For 6 crystals of space group P-4 we calculated band gaps with r2SCAN, using VASP, and collected the results in the table. The geometries were taken from an earlier relaxation with LDA. The mean atomic mass is not a result of the calculations. It follows directly from the formula.

```
crystal         band gap (eV)  mean atomic mass (u)
Zn4Si3GeN8              3.581                 33.15
Ba2Ca2Hf3TiO12          3.256                 56.51
Ba2Ca2HfTi3O12          2.468                 43.44
Zn4Si3GeP8              1.506                 41.64
Zn4Si3GeAs8             1.127                 63.61
Zn4Si3GeSb8             0.478                 87.03
```

In most pairs, the crystal with the higher mean atomic mass has the smaller band gap. An exception appears with Ba2Ca2Hf3TiO12 (mean atomic mass 56.51 u, band gap 3.256 eV) and Zn4Si3GeP8 (mean atomic mass 41.64 u, band gap 1.506 eV): the crystal with the higher mean atomic mass, Ba2Ca2Hf3TiO12, has the larger band gap. Of all entries, Zn4Si3GeN8 has the largest band gap (3.581 eV) and Zn4Si3GeSb8 the smallest band gap (0.478 eV).